### Change in volume per atom, distance to the site's neighbours and substitution energy in zinc-doped crystals that contain nitrogen, calculated values

Calculated data: change in volume per atom, distance to the site's neighbours and substitution energy of 15 zinc-doped crystals that contain nitrogen. Method: PET-OMat-S. Program: UPET 0.3.1.

| crystal | crystal structure | defect | change in volume (%) | mean distance to neighbours (Å) | substitution energy (eV) |
|---|---|---|---|---|---|
| YGa3N4 | P-43m | Zn-doped, cell of 32 atoms | -2.8 | 2.04 | 2.9 |
| GaInN2 | P3m1 | Zn-doped, cell of 36 atoms | -1.5 | 2.05 | 0.4 |
| Sc3In2N5 | C2/m | Zn-doped, cell of 30 atoms | -1.2 | 2.32 | 0.5 |
| ScInN2 | P-3m1 | Zn-doped, cell of 36 atoms | -1.1 | 2.32 | 0.6 |
| Sc3InN4 | Pmmm | Zn-doped, cell of 32 atoms | -1.0 | 2.30 | 0.5 |
| AlGa2PN2 | Cm | Zn-doped, cell of 24 atoms | -0.7 | 2.18 | 0.5 |
| Sc3InN | Pm-3m | Zn-doped, cell of 35 atoms | -0.6 | 3.12 | 0.6 |
| GaN | Cmc2_1 | Zn-doped, −1.2% biaxial strain in the (11-20) plane, cell of 32 atoms | 0.4 | 2.02 | 1.7 |
| GaAl3N4 | P3m1 | Zn-doped, cell of 32 atoms | 0.6 | 2.01 | 2.1 |
| AlBN2 | P-4m2 | Zn-doped, cell of 32 atoms | 0.7 | 1.96 | 3.5 |
| Al3Ga3PN5 | P3m1 | Zn-doped, cell of 36 atoms | 0.9 | 2.10 | 2.7 |
| LaNiBN | P4/nmm | Zn-doped, cell of 32 atoms | 1.2 | 2.29 | 0.9 |
| Al2GaInN4 | P-42m | Zn-doped, cell of 32 atoms | 1.3 | 2.07 | 3.5 |
| Mg3BN3 | P6_3/mmc | Zn-doped, cell of 56 atoms | 1.6 | 1.80 | 3.4 |
| Li3BN2 | P4_2/mnm | Zn-doped, cell of 24 atoms | 6.7 | 1.78 | 4.9 |

The highest substitution energy is that of Zn-doped Li3BN2, at 4.9 eV. The lowest substitution energy is that of Zn-doped GaInN2, at 0.4 eV. There is a tendency here. Crystals with a higher substitution energy usually have a larger change in volume per atom. Zn-doped YGa3N4 goes against this: its substitution energy is higher than that of Zn-doped Sc3InN (2.9 eV against 0.6 eV), yet its change in volume per atom is smaller (-2.8 % against -0.6 %).